Computed density of states near the Fermi level, distance to the site's neighbours and change in volume per atom for point defects in crystals that contain silicon

What follows are the calculated density of states near the Fermi level, distance to the site's neighbours and change in volume per atom of 15 point defects in crystals that contain silicon. The method was LAK, and the program was VASP 6.6.1.

```json
[
  {"crystal": "WSiGe", "crystal structure": "Cm", "defect": "16.7% Bi", "DOS within 0.4 eV of the Fermi level (states/eV per atom)": 0.204, "mean distance to neighbours (Å)": 2.83, "change in volume (%)": 4.87},
  {"crystal": "NiSi2", "crystal structure": "I4/mmm", "defect": "25% Au, −0.75% biaxial strain in the (001) plane", "DOS within 0.4 eV of the Fermi level (states/eV per atom)": 0.313, "mean distance to neighbours (Å)": 2.54, "change in volume (%)": 8.60},
  {"crystal": "Pd4Si3Ge", "crystal structure": "Pm", "defect": "16.7% Sb, −3% biaxial strain in the (010) plane", "DOS within 0.4 eV of the Fermi level (states/eV per atom)": 0.282, "mean distance to neighbours (Å)": 2.76, "change in volume (%)": 4.46},
  {"crystal": "ZrTiSi4", "crystal structure": "F222", "defect": "25% Hf", "DOS within 0.4 eV of the Fermi level (states/eV per atom)": 0.318, "mean distance to neighbours (Å)": 2.76, "change in volume (%)": -0.55},
  {"crystal": "MgSi2B2", "crystal structure": "Pnnm", "defect": "12.5% N", "DOS within 0.4 eV of the Fermi level (states/eV per atom)": 0.206, "mean distance to neighbours (Å)": 1.58, "change in volume (%)": -3.65},
  {"crystal": "TiSi2", "crystal structure": "Fddd", "defect": "25% Ga", "DOS within 0.4 eV of the Fermi level (states/eV per atom)": 0.470, "mean distance to neighbours (Å)": 2.72, "change in volume (%)": 4.80},
  {"crystal": "PdPt3Si4", "crystal structure": "Pmc2_1", "defect": "16.7% Ga", "DOS within 0.4 eV of the Fermi level (states/eV per atom)": 0.301, "mean distance to neighbours (Å)": 2.74, "change in volume (%)": 1.47},
  {"crystal": "PtSi", "crystal structure": "Pnma", "defect": "25% Sb", "DOS within 0.4 eV of the Fermi level (states/eV per atom)": 0.298, "mean distance to neighbours (Å)": 2.88, "change in volume (%)": 13.43},
  {"crystal": "W3Si5Ge", "crystal structure": "Fmm2", "defect": "Bi-doped, cell of 27 atoms", "DOS within 0.4 eV of the Fermi level (states/eV per atom)": 0.141, "mean distance to neighbours (Å)": 2.76, "change in volume (%)": 4.10},
  {"crystal": "W3MoSi5Ge3", "crystal structure": "Cm", "defect": "16.7% Zn", "DOS within 0.4 eV of the Fermi level (states/eV per atom)": 0.235, "mean distance to neighbours (Å)": 2.67, "change in volume (%)": -0.01},
  {"crystal": "Ti2PtIrSi4", "crystal structure": "Pm", "defect": "25% Hf, +1.5% biaxial strain in the (100) plane", "DOS within 0.4 eV of the Fermi level (states/eV per atom)": 0.403, "mean distance to neighbours (Å)": 2.86, "change in volume (%)": 1.75},
  {"crystal": "LaRu2Si2", "crystal structure": "I4/mmm", "defect": "25% Sb", "DOS within 0.4 eV of the Fermi level (states/eV per atom)": 0.445, "mean distance to neighbours (Å)": 2.60, "change in volume (%)": 6.05},
  {"crystal": "PdPt3Si3Ge", "crystal structure": "Pm", "defect": "16.7% Ga", "DOS within 0.4 eV of the Fermi level (states/eV per atom)": 0.235, "mean distance to neighbours (Å)": 2.71, "change in volume (%)": 0.67},
  {"crystal": "Pt3IrSi3Ge", "crystal structure": "Pm", "defect": "8.33% Ga", "DOS within 0.4 eV of the Fermi level (states/eV per atom)": 0.249, "mean distance to neighbours (Å)": 2.75, "change in volume (%)": 1.08},
  {"crystal": "YTiSi", "crystal structure": "P4/nmm", "defect": "25% V", "DOS within 0.4 eV of the Fermi level (states/eV per atom)": 0.872, "mean distance to neighbours (Å)": 2.76, "change in volume (%)": -1.57}
]
```

Sorting the crystals by distance to the site's neighbours does not sort them by change in volume per atom in any recognisable way. PtSi with 25% Sb has the largest distance to the site's neighbours in the table. The smallest belongs to MgSi2B2 with 12.5% N.